**Computed change in volume per atom and gap between filled and empty levels of hafnium-doped crystals**

We consider 9 hafnium-doped crystals. Their change in volume per atom and gap between filled and empty levels were computed in VASP 6.6.1 at the PBE+D3(BJ) level and are listed below.

\begin{tabular}{lrrrr}
\hline
crystal & crystal structure & defect & change in volume (\%) & gap between filled and empty levels (eV) \\
\hline
Sn3Se4S2 & P3m1 & Hf-doped, cell of 36 atoms & -0.41 & 0.33 \\
ZrSn2S6 & P-3m1 & Hf-doped, cell of 36 atoms & -0.06 & 0.89 \\
ZrSn2Se2S4 & P3m1 & Hf-doped, cell of 36 atoms & -0.03 & 0.49 \\
MoSnS4 & P-6m2 & Hf-doped, −2\% biaxial strain in the (0001) plane, cell of 24 atoms & 0.63 & 0.02 \\
WMoO4 & P-6m2 & Hf-doped, cell of 24 atoms & 1.99 & 0.00 \\
KNbCl6 & P2\_1 & Hf-doped, cell of 32 atoms & 0.91 & 0.00 \\
SnS2 & CdI2 type & Hf-doped, cell of 27 atoms & 0.08 & 0.94 \\
ZrSnSe3S & Cm & Hf-doped, cell of 36 atoms & -0.04 & 0.38 \\
BiSbS3 & Cm & Hf-doped, cell of 30 atoms & -1.56 & 0.00 \\
\hline
\end{tabular}

Knowing the gap between filled and empty levels of a crystal in this table does not tell us much about its change in volume per atom. At the top of the range lies Hf-doped WMoO4, with a change in volume per atom of 1.99 %. At the bottom lies Hf-doped BiSbS3, with −1.56 %.